Each row is one of 14 point defects in crystals that contain nitrogen, with its calculated distance to the site's neighbours, density of states near the Fermi level and change in volume per atom. The method was r2SCAN, and the program was the unnamed code.

```
crystal     crystal structure                                             defect  mean distance to neighbours (Å)  DOS within 0.4 eV of the Fermi level (states/eV per atom)  change in volume (%)
BaN2                     C2/c                          O-doped, cell of 24 atoms                            1.410                                                        0.5                  -0.5
Ti2N                 I4_1/amd                          F-doped, cell of 30 atoms                            2.156                                                        0.5                   0.4
Nb5C2N3                    Cm                         Hf-doped, cell of 30 atoms                            2.280                                                        0.5                   0.7
TiVMo2N4                P-3m1                                            6.25% O                            2.203                                                        0.4                   0.4
Ti6CN5                   C2/m                                              20% O                            2.192                                                        0.4                   0.5
MoN                    P6_3mc                          V-doped, cell of 32 atoms                            2.119                                                        0.4                  -0.8
Mn3N2                  I4/mmm                         Fe-doped, cell of 40 atoms                            2.107                                                        0.3                  -0.4
TiTaNb2N4                P3m1  6.25% C, +1.5% biaxial strain in the (0001) plane                            2.159                                                        0.3                  -0.1
Hf3Ti3C2N4                 Cm                         Zr-doped, cell of 36 atoms                            2.256                                                        0.3                   1.3
Zr3HfN4                  Imm2                                           6.25% Cl                            2.479                                                        0.3                   3.0
ZrHfN2                   C2/m                                              25% C                            2.276                                                        0.3                   2.1
HfN                 rock salt                                            3.7% Cd                            2.337                                                        0.3                   0.5
NbN                 NiAs type                         Re-doped, cell of 36 atoms                            2.151                                                        0.2                  -0.4
Al6Ga2P3N5                R3m                         Ge-doped, cell of 48 atoms                            2.314                                                        0.1                   0.1
```

Distance to the site's neighbours and change in volume per atom go together, as a rule. A larger distance to the site's neighbours mostly comes with a larger change in volume per atom. Compare Ge-doped Al6Ga2P3N5 with Ti6CN5 with 20% O. The distance to the site's neighbours is 2.314 Å for Ge-doped Al6Ga2P3N5 and 2.192 Å for Ti6CN5 with 20% O. The change in volume per atom is 0.1 % and 0.5 %. So Ge-doped Al6Ga2P3N5 has the larger distance to the site's neighbours and yet the smaller change in volume per atom. Of the crystals, 4 contain hafnium. Their mean distance to the site's neighbours is 2.337 Å, against 2.109 Å for the others.